In the table, 10 films that contain copper are listed together with their minimum direct gap, ionisation energy and electron affinity, obtained from PBE calculations performed in Quantum ESPRESSO.

| crystal | crystal structure | film | minimum direct gap (eV) | ionisation energy (eV) | electron affinity (eV) |
|---|---|---|---|---|---|
| CuSbS2(010) | Pnma | 7.7 Å | 1.11 | 5.1 | 4.3 |
| NaCuCl2(11-20) | P3m1 | 8.1 Å | 2.07 | 4.6 | 2.5 |
| LiCuO(110) | I4/mmm | 18.1 Å | 1.64 | 3.9 | 2.3 |
| GaCuSe2(110) | I-42d | 8.0 Å | 0.98 | 5.1 | 4.2 |
| AlCuTe2(11-20) | R-3m | 8.0 Å | 1.94 | 5.2 | 3.3 |
| InCuO2(11-20) | R-3m | 10.1 Å | 0.20 | 4.6 | 4.4 |
| GaCuAsCl(010) | Cc | 7.9 Å | 1.21 | 4.9 | 3.7 |
| Li2InCuP2(001) | – | 7 Å, Li at the surface | 0.69 | 3.4 | 2.8 |
| Cu2HgI4(101) | I-42m | 16.7 Å | 0.79 | 5.3 | 4.5 |
| LaYCu2O4(11-20) | – | 8 Å, Y at the surface | 2.30 | 4.4 | 2.1 |

Of the crystals listed, LaYCu2O4(11-20) has the largest minimum direct gap, 2.30 eV, and InCuO2(11-20) has the smallest minimum direct gap, 0.20 eV. An inverse relation between minimum direct gap and electron affinity is observed: a larger minimum direct gap mostly goes with a smaller electron affinity. This does not hold for CuSbS2(010) compared with Li2InCuP2(001). With a larger minimum direct gap, 1.11 eV versus 0.69 eV, CuSbS2(010) nonetheless has a larger electron affinity, 4.3 eV versus 2.8 eV.